# Computed mean nearest-neighbour distance and density for crystals of three elements

For this numerical experiment the mean nearest-neighbour distance and density of 9 crystals of three elements were calculated with PBE, using CP2K 2026.2, and the results are collected in the following table. The mean atomic mass in the table is not a result of the calculations but follows directly from the chemical formula.

| crystal | structure | mean nearest-neighbour distance (Å) | density (g/cm³) | mean atomic mass (u) |
|---|---|---|---|---|
| TiVRu2 | Heusler | 2.634 | 8.9 | 75.24 |
| TaAl4Co | R-3m | 2.507 | 5.7 | 57.97 |
| ZrTi5N6 | C2/m | 2.113 | 5.7 | 34.55 |
| ZnCdO2 | Cmmm | 2.055 | 5.7 | 52.45 |
| Hf2Si3Ge5 | R3m | 2.486 | 5.5 | 80.44 |
| Cs2PdI6 | I4/mmm | 3.067 | 4.6 | 125.96 |
| Si2Ge5C | P-42m | 2.242 | 4.5 | 53.92 |
| TaNbSe5 | Pmn2_1 | 2.403 | 4.3 | 95.53 |
| NaTiO2 | R-3m | 2.149 | 4.0 | 25.71 |

At the upper end of the mean nearest-neighbour distance values stands Cs2PdI6 with 3.067 Å, and at the lower end stands ZnCdO2 with 2.055 Å. Crystals with a higher mean atomic mass tend to have a larger mean nearest-neighbour distance as well, although the trend is not strict. One pair that departs from this trend is ZnCdO2 and NaTiO2. Although the mean atomic mass of ZnCdO2 is higher (52.45 u compared with 25.71 u), its mean nearest-neighbour distance of 2.055 Å is smaller than the 2.149 Å found for NaTiO2.